**Crystals of space group R3m: elastic constant C13 and shear modulus**

For 14 crystals of space group R3m, the elastic constant C13 and shear modulus given below were obtained from PET-OMAD-S calculations carried out in UPET 0.3.1.

| crystal | C13 (GPa) | shear modulus (GPa) |
|---|---|---|
| NbVC2 | 154 | 57 |
| AlAgAu | 100 | 24 |
| YSc4In2N7 | 95 | 114 |
| Ga4InN5 | 85 | 85 |
| Si7GeSn2 | 40 | 35 |
| Cd4Hg4TeSe4S3 | 37 | 14 |
| Zn4TeSeS2 | 36 | 29 |
| Li4Au2GePb | 34 | 21 |
| Al3In2As5 | 34 | 30 |
| Hg5Te2Se3 | 32 | 12 |
| In8SbAs4P3 | 32 | 26 |
| Hg5Te4Se | 30 | 11 |
| AlIn4Sb2As3 | 29 | 23 |
| Mg2Zn2Te3Se | 28 | 15 |

The highest shear modulus in the table belongs to YSc4In2N7 (114 GPa), the lowest shear modulus to Hg5Te4Se (11 GPa). A higher elastic constant C13 is, for most entries, accompanied by a higher shear modulus. This does not apply to every pair. Cd4Hg4TeSe4S3 has a higher elastic constant C13 than In8SbAs4P3 (37 GPa and 32 GPa) and nevertheless a lower shear modulus (14 GPa and 26 GPa). For the crystals that contain indium, 5 in number, the shear modulus averages 56 GPa. The others average 24 GPa.